## Crystals that contain bromine: volume per atom, effective hole mass, band gap and effective electron mass

The table lists the volume per atom, effective hole mass, band gap and effective electron mass of 9 crystals that contain bromine, calculated with PBEsol in GPAW.

\begin{tabular}{lrrrrr}
\hline
crystal & structure & volume per atom (Å³) & hole mass (mₑ) & band gap (eV) & electron mass (mₑ) \\
\hline
Cs2SnPbI5Br & Pmmm & 46.155 & 0.1 & 0.595 & 0.1 \\
Rb2SrSnIBr5 & Pmmm & 41.270 & 0.2 & 1.106 & 0.2 \\
Tl2SnPbIBr5 & Pmmm & 39.364 & 0.1 & 0.425 & 0.1 \\
Cs2SnPbBr6 & P4/m & 38.531 & 0.1 & 0.932 & 0.2 \\
Cs2SnPbBr2Cl4 & I4/mmm & 35.943 & 0.1 & 0.788 & 0.1 \\
RbK5Br6 & C2/m & 35.756 & 1.3 & 4.326 & 0.4 \\
CsPbBrCl2 & Pmn2\_1 & 33.907 & 1.6 & 2.963 & 0.8 \\
RbBr & CsCl type & 33.767 & 1.1 & 4.041 & 0.3 \\
Mg4GeBr4 & P-43m & 29.067 & 0.3 & 0.631 & 0.1 \\
\hline
\end{tabular}

The volume per atom mostly decreases as the effective hole mass increases, so a larger effective hole mass usually means a smaller volume per atom. The tendency does not hold for Rb2SrSnIBr5 and Cs2SnPbBr2Cl4. Although Rb2SrSnIBr5 has a larger effective hole mass, 0.2 mₑ compared with 0.1 mₑ, its volume per atom of 41.270 Å³ is larger than the 35.943 Å³ of Cs2SnPbBr2Cl4. A mean volume per atom of 42.263 Å³ is found for the 3 crystals that contain iodine, while the other crystals average 34.495 Å³. Of all crystals listed, Cs2SnPbI5Br has the largest volume per atom (46.155 Å³), while Mg4GeBr4 has the smallest volume per atom (29.067 Å³).